# Calculated band gap, mean nearest-neighbour distance and density of crystals that contain carbon

Calculations with HSE06+D3(BJ) in VASP 6.6.1 give the band gap, mean nearest-neighbour distance and density of the 6 crystals that contain carbon listed in the table below. The mean atomic mass in the table is not a result of the calculations. It follows directly from the formula.

| crystal | structure | band gap (eV) | mean atomic mass (u) | mean nearest-neighbour distance (Å) | density (g/cm³) |
|---|---|---|---|---|---|
| H4C8N | P-1 | 2.12 | 8.8 | 1.1680 | 1.44 |
| Se2C | rutile | 2.86 | 56.7 | 1.6841 | 3.22 |
| AgCSN | P2_1/m | 3.10 | 41.5 | 1.6074 | 3.79 |
| CS2 | rutile | 3.79 | 25.4 | 1.5402 | 1.60 |
| H4C5 | P2_1/c | 3.94 | 7.1 | 1.1195 | 1.29 |
| AgCNO | P2_1/m | 4.48 | 37.5 | 1.4200 | 4.20 |

The mean nearest-neighbour distance tends to follow the mean atomic mass. Crystals whose mean atomic mass is higher mostly show a larger mean nearest-neighbour distance, though not in every case. Exceptions exist, and AgCNO and CS2 provide one. Although AgCNO has the higher mean atomic mass of the two, 37.5 u against 25.4 u, its mean nearest-neighbour distance of 1.4200 Å is smaller than that of CS2, 1.5402 Å. Of all the crystals in the table, Se2C has the largest mean nearest-neighbour distance, 1.6841 Å, and H4C5 the smallest, 1.1195 Å.